The density of states near the Fermi level and substitution energy were calculated for 9 point defects in crystals that contain tin. The method is r2SCAN. The program is VASP.

```
crystal     crystal structure                      defect  DOS within 0.4 eV of the Fermi level (states/eV per atom)  substitution energy (eV)
SiSnC2                    R3m  Bi-doped, cell of 28 atoms                                                        0.1                     2.152
Si3Ge2SnC2               P3m1  Sb-doped, cell of 32 atoms                                                        0.1                     1.435
NaSn5                 P-42_1m  Cd-doped, cell of 24 atoms                                                        0.3                     1.280
Zn3Ag3Sn2                Pmm2  Cd-doped, cell of 32 atoms                                                        0.3                    -0.571
In3Au2Sn                  R3m  Bi-doped, cell of 24 atoms                                                        0.3                     0.361
Zr5Sn2C3                 R-3m   S-doped, cell of 30 atoms                                                        0.4                    -0.343
Cu2AgSn                 P-6m2  Cd-doped, cell of 32 atoms                                                        0.4                     0.192
In2AuSn2                 C222  Ag-doped, cell of 30 atoms                                                        0.4                     0.648
Nb3Sn                   Pm-3n  Sb-doped, cell of 32 atoms                                                        1.1                    -0.538
```

The largest value of the substitution energy is 2.152 eV, for Bi-doped SiSnC2. The smallest is -0.571 eV, for Cd-doped Zn3Ag3Sn2. Crystals with a higher substitution energy mostly have a lower density of states near the Fermi level. Compare Cd-doped Cu2AgSn and Cd-doped Zn3Ag3Sn2. Cd-doped Cu2AgSn has a higher substitution energy, 0.192 eV against -0.571 eV. Yet its density of states near the Fermi level is higher, 0.4 states/eV per atom against 0.3 states/eV per atom. The mean substitution energy is 1.081 eV for the crystals that contain carbon. There are 3 of them. The mean for all other crystals is 0.229 eV.